## Computed degree of spin polarisation near the Fermi level, maximum atomic spin moment, volume per atom and formation energy for crystals that contain lead

The table lists the degree of spin polarisation near the Fermi level, maximum atomic spin moment, volume per atom and formation energy of 6 crystals that contain lead, calculated with PBEsol in the unnamed code.

| crystal | degree of spin polarisation (%) | max. spin moment of an atom (μB) | volume per atom (Å³) | formation energy (eV/atom) |
|---|---|---|---|---|
| VPbB2O6 (R-3) | 100.0 | 0.8 | 11.06 | -2.1775 |
| FeCo2Pb (Heusler) | 72.4 | 2.9 | 13.58 | 0.3484 |
| HoOs2Pb2 (I4/mmm) | 54.7 | 3.5 | 22.40 | 0.6311 |
| Fe2CoPb (F-43m) | 36.0 | 2.8 | 13.53 | 0.3719 |
| Ba2FePbO6 (Fm-3m) | 31.9 | 2.6 | 13.69 | -1.8878 |
| LaTiPb4 (P6/mmm) | 15.0 | 1.5 | 27.77 | -0.0162 |

The formation energy and the maximum atomic spin moment tend to rise together across the table. Compared with FeCo2Pb, Fe2CoPb goes against the tendency. Its formation energy is higher (0.3719 eV/atom against 0.3484 eV/atom), but its maximum atomic spin moment is smaller (2.8 μB against 2.9 μB). The values of formation energy span from 0.6311 eV/atom for HoOs2Pb2 down to -2.1775 eV/atom for VPbB2O6.